For 14 films with (10-10) faces, we calculated the mean nearest-neighbour distance and surface energy with MACE-MPA-0, using MACE. The results are collected in the table that follows.

| crystal | crystal structure | film | mean nearest-neighbour distance (Å) | surface energy (J/m²) |
|---|---|---|---|---|
| Sn3Te2S(10-10) | P-3m1 | 7.5 Å | 2.8849 | 0.23 |
| Cd3Se2S(10-10) | P-3m1 | 3.4 Å | 2.5641 | 0.24 |
| AlAuO2(10-10) | P6_3/mmc | 5.1 Å | 1.9243 | 0.79 |
| Al(10-10) | P6_3/mmc | 9.9 Å | 2.8258 | 0.80 |
| Hf3Sb2S3(10-10) | P-62m | 12.5 Å | 2.5413 | 1.18 |
| Al3Cu2(10-10) | P-3m1 | 14.4 Å | 2.4646 | 1.30 |
| CoSn(10-10) | P6/mmm | 10.7 Å | 2.5489 | 1.41 |
| BeO(10-10) | wurtzite | 9.3 Å | 1.5975 | 1.42 |
| FePd(10-10) | R-3m | 4.7 Å | 2.5077 | 1.58 |
| TaN(10-10) | P-62m | 7.5 Å | 2.0679 | 1.80 |
| AlN(10-10) | wurtzite | 13.6 Å | 1.8669 | 2.01 |
| Hf2InC(10-10) | P6_3/mmc | 11.5 Å | 2.4462 | 2.10 |
| Ti(10-10) | P6/mmm | 10.6 Å | 2.6229 | 2.28 |
| Re(10-10) | P6_3/mmc | 9.6 Å | 2.6651 | 2.85 |

The surface energy ranges from 0.23 J/m² for Sn3Te2S(10-10) up to 2.85 J/m² for Re(10-10). The mean nearest-neighbour distance does not appear to follow the surface energy in any clear way for this set of crystals. Compare AlAuO2(10-10) and Al(10-10). Their surface energy hardly differs, at 0.79 J/m² and 0.80 J/m², while their mean nearest-neighbour distance is clearly apart, at 1.9243 Å and 2.8258 Å.